# Change in volume per atom and distance to the site's neighbours of point defects in crystals that contain nitrogen

We calculate the change in volume per atom and distance to the site's neighbours of 17 point defects in crystals that contain nitrogen with LDA, using VASP, and collect the results in the table below.

```
crystal     crystal structure                      defect  change in volume (%)  mean distance to neighbours (Å)
GaIn3N4                    Pm                    12.5% Si                   7.7                             2.39
NbN                    I4_1md                      10% Ge                   6.0                             2.38
Ti4CN3                   Pmmm                    16.7% Cl                   7.6                             2.37
TaNb3N4                  Pmm2                    8.33% Sb                   1.4                             2.36
WMo3N4                   P3m1                     12.5% O                   1.1                             2.32
YScN2                    P3m1                    11.1% Zr                  -1.2                             2.25
GaAl3N4                  P3m1   S-doped, cell of 32 atoms                   4.4                             2.25
Al7GaN8                    Cm                    6.25% Si                   5.2                             2.22
TaNbN2                   Pmm2                     12.5% C                   0.6                             2.21
Sc5AlN6                  C2/m  Hf-doped, cell of 36 atoms                   0.0                             2.18
Sc7AlN8                  Cmmm  Mn-doped, cell of 32 atoms                  -1.6                             2.14
TiN                 rock salt  Mo-doped, cell of 32 atoms                   0.4                             2.13
ScAl2Ga3N6               P3m1  In-doped, cell of 36 atoms                   1.8                             2.11
Al3InN4                 Pm-3m                     12.5% C                   1.1                             2.10
InN               zinc blende                    12.5% Zr                   0.9                             2.08
Sc2Al2InN5                R3m  Co-doped, cell of 40 atoms                  -0.7                             2.07
YAlGaN3                    Cm  Si-doped, cell of 36 atoms                  -1.4                             1.76
```

Of all crystals listed, GaIn3N4 with 12.5% Si shows the largest distance to the site's neighbours, at 2.39 Å, while Si-doped YAlGaN3 shows the smallest, at 1.76 Å. The distance to the site's neighbours and the change in volume per atom follow a common tendency, with a larger distance to the site's neighbours generally going with a larger change in volume per atom. Compared with In-doped ScAl2Ga3N6, YScN2 with 11.1% Zr has a larger distance to the site's neighbours (2.25 Å against 2.11 Å) but a smaller change in volume per atom (-1.2 % against 1.8 %), contrary to the trend. Crystals that contain aluminium, 8 in number, reach a mean distance to the site's neighbours of 2.10 Å, while the others reach 2.28 Å. Al7GaN8 with 6.25% Si and TaNbN2 with 12.5% C have nearly the same distance to the site's neighbours (2.22 Å and 2.21 Å), but their change in volume per atom differs clearly (5.2 % against 0.6 %).